**Calculated maximum atomic spin moment, density of states near the Fermi level and work function for films with (010) faces**

The following table gives the maximum atomic spin moment, density of states near the Fermi level and work function of 21 films with (010) faces. The values are results of r2SCAN calculations carried out in the unnamed plane-wave code. The crystal structures had been relaxed beforehand with PBEsol.

| crystal | crystal structure | film | max. spin moment of an atom (μB) | DOS within 0.2 eV of the Fermi level (states/eV per atom) | work function (eV) |
|---|---|---|---|---|---|
| Sr3Fe2O5(010) | Immm | 7.6 Å | 3.05 | 0.215 | 1.7 |
| GdY5(010) | Amm2 | 3.6 Å | 7.69 | 1.177 | 2.8 |
| ScMnNi2P2(010) | Pmc2_1 | 6.9 Å | 3.44 | 0.578 | 3.0 |
| Y2Mn2AlSb(010) | Amm2 | 7.9 Å | 3.68 | 0.671 | 3.4 |
| MnFe2Ni3B3(010) | – | 8 Å, Mn at the surface | 3.47 | 0.406 | 3.7 |
| Fe2CoNi3B3(010) | – | 8 Å, Co at the surface | 2.45 | 0.481 | 4.1 |
| Co3B(010) | Pnma | 9.8 Å | 1.65 | 0.709 | 4.1 |
| Mn3As2(010) | C2/m | 3.5 Å | 3.51 | 0.692 | 4.3 |
| Fe2Ni(010) | Immm | 6.8 Å | 3.05 | 0.787 | 4.4 |
| FeCoNi(010) | Imm2 | 8.8 Å | 3.07 | 0.897 | 4.5 |
| Fe3CoNiPd(010) | Amm2 | 3.6 Å | 3.17 | 0.732 | 4.5 |
| Fe3NiSi2(010) | Amm2 | 7.8 Å | 2.56 | 0.525 | 4.6 |
| FeCoCu(010) | – | 8 Å, Cu at the surface | 2.81 | 0.604 | 4.7 |
| Nb2VWO8(010) | Cmm2 | 3.4 Å | 1.88 | 0.194 | 4.8 |
| Fe3Co5Ni5Ru2(010) | – | 9 Å, Ru at the surface | 2.94 | 1.060 | 4.8 |
| Fe5CoNi2(010) | Cmm2 | 9.6 Å | 3.15 | 0.696 | 4.9 |
| Fe2Co(010) | – | 8 Å, Fe at the surface | 2.96 | 0.570 | 5.0 |
| HfVO4(010) | – | 13 Å, O at the surface | 0.90 | 0.172 | 5.4 |
| Hf2V2SeO7(010) | – | 13 Å, Se at the surface | 1.11 | 0.264 | 5.5 |
| ZrVSe4(010) | Pc | 12.6 Å | 1.65 | 0.389 | 5.5 |
| TiVO4(010) | Pc | 13.7 Å | 1.11 | 0.161 | 5.7 |

Sorting the table by maximum atomic spin moment shows the work function decreasing for the most part. Fe5CoNi2(010) and Co3B(010) do not fit the pattern. With 3.15 μB, Fe5CoNi2(010) has a larger maximum atomic spin moment than Co3B(010) with 1.65 μB, yet the work function of Fe5CoNi2(010) (4.9 eV) is larger than that of Co3B(010) (4.1 eV).

Dividing the table by whether the crystals contain vanadium gives a mean maximum atomic spin moment of 1.33 μB for the 5 that do and 3.29 μB for those that do not. For Sr3Fe2O5(010) and FeCoNi(010) the maximum atomic spin moment is nearly equal (3.05 μB, 3.07 μB), while the work function differs markedly (1.7 eV, 4.5 eV). No crystal in the table exceeds GdY5(010) in maximum atomic spin moment (7.69 μB), and none falls below HfVO4(010) (0.90 μB).